Density, volume per atom and formation energy for a set of crystals that contain magnesium

Calculated with r2SCAN in GPAW, the density, volume per atom and formation energy of 11 crystals that contain magnesium are collected in the table below. Mean atomic masses were derived from the formulas, not obtained from the calculations.

| crystal | structure | density (g/cm³) | mean atomic mass (u) | volume per atom (Å³) | formation energy (eV/atom) |
|---|---|---|---|---|---|
| Mg4Te3Se | P-43m | 3.653 | 69.9 | 31.760 | −1.1475 |
| Mg2TeS | I-42d | 3.123 | 52.1 | 27.681 | −1.3360 |
| NaMgSb | P4/nmm | 3.419 | 56.4 | 27.367 | −0.6593 |
| MgGeAs2 | P3m1 | 4.060 | 61.7 | 25.233 | −0.2323 |
| Ba2MgWS6 | Fm-3m | 4.795 | 67.5 | 23.379 | −1.4870 |
| MgPbS2 | P4/mmm | 5.383 | 73.9 | 22.800 | −1.0076 |
| Mg3PbS4 | Pm-3m | 4.150 | 51.0 | 20.426 | −1.2814 |
| MgAlAu2 | P6_3/mmc | 10.267 | 111.3 | 18.002 | −0.5372 |
| MgZn2 | cubic Laves | 5.342 | 51.7 | 16.068 | −0.1509 |
| Mg4WSiO8 | P3m1 | 4.666 | 31.2 | 11.112 | −2.5136 |
| MgVN2 | P6_3/mmc | 4.680 | 25.8 | 9.160 | −1.1301 |

The largest volume per atom in the table belongs to Mg4Te3Se (31.760 Å³), the smallest to MgVN2 (9.160 Å³). Crystals with a larger volume per atom mostly have a lower density, though not in every case.

Compare MgPbS2 with Mg4WSiO8. The volume per atom of MgPbS2 is larger (22.800 Å³ against 11.112 Å³), yet its density (5.383 g/cm³) is higher than that of Mg4WSiO8 (4.666 g/cm³). Compared with Mg4WSiO8, MgPbS2 has a larger volume per atom, yet it is denser. Its heavier atoms, 73.9 u on average against 31.2 u, account for this.